Calculations with PBEsol in Quantum ESPRESSO gave the net spin moment per atom and mean nearest-neighbour distance of the 11 crystals of space group P4mm listed here. Mean atomic masses were taken from the formulas and did not come from the calculations.

| crystal | net moment per atom (μB) | mean nearest-neighbour distance (Å) | mean atomic mass (u) |
|---|---|---|---|
| MnFeNiPt | 1.823 | 2.5266 | 91.14 |
| Fe3Ni3Pt2 | 1.398 | 2.5365 | 91.72 |
| MnFeNi9Pt | 0.998 | 2.4714 | 69.51 |
| ScFeO3 | 0.973 | 1.9224 | 29.76 |
| MnNi9PdPt | 0.821 | 2.4983 | 73.72 |
| CoNi3Pt4 | 0.678 | 2.5575 | 126.92 |
| Ni3PdPt4 | 0.437 | 2.5749 | 132.85 |
| Ti2Ta2NiRu5 | 0.055 | 2.6164 | 102.17 |
| ScNbFeRu | 0.019 | 2.6493 | 73.69 |
| TiAlCoNi | 0.003 | 2.4870 | 48.12 |
| Nb3Ru3CN5 | 0.002 | 2.1193 | 55.33 |

A larger mean nearest-neighbour distance generally went together with a higher mean atomic mass. One exception was ScNbFeRu: its mean nearest-neighbour distance was larger than that of Fe3Ni3Pt2 (2.6493 Å against 2.5365 Å), yet its mean atomic mass was lower (73.69 u against 91.72 u). The calculated mean nearest-neighbour distance was largest for ScNbFeRu (2.6493 Å) and smallest for ScFeO3 (1.9224 Å).